For this numerical experiment the densities of states near the Fermi level of 15 crystals of four elements were calculated with LDA, using Elk, and the results are collected in the following table. Before these calculations, the crystal structures had been relaxed with PBEsol. Unlike the other columns, the mean atomic mass was not calculated but derived from the formula of each crystal.

| crystal | structure | DOS within 0.2 eV of the Fermi level (states/eV per atom) | mean atomic mass (u) |
|---|---|---|---|
| Ti3TaSi3Ge | Pm | 0.47 | 60.18 |
| HfTi2NbSi4 | Pmmm | 0.57 | 59.93 |
| PtSnTe2S2 | P2/m | 0.25 | 105.52 |
| Ba2TaRuO6 | Fm-3m | 0.51 | 65.27 |
| HfTiRuN3 | P3m1 | 0.40 | 61.57 |
| AlSbP2Cl2 | P2/m | 0.24 | 46.93 |
| Ti3NbSi2C2 | Pmm2 | 0.66 | 39.59 |
| Ti2NbCN2 | I4mm | 0.31 | 38.11 |
| AlSbP2I2 | P2/m | 0.42 | 77.42 |
| HfTiMoN3 | P3m1 | 0.48 | 60.72 |
| Hf2NbCN2 | I4mm | 0.29 | 81.65 |
| Ni2Pd2SiGe | P-6m2 | 0.56 | 71.82 |
| CaScGeH | P-6m2 | 0.14 | 39.67 |
| TaNi2PtSi4 | Pm | 0.39 | 75.72 |
| Ti2NbCN2 | I4/mmm | 0.34 | 38.11 |

At the upper end of the density of states near the Fermi level values stands Ti3NbSi2C2 with 0.66 states/eV per atom, and at the lower end stands CaScGeH with 0.14 states/eV per atom. No evident connection between the mean atomic mass and the density of states near the Fermi level can be read from the table.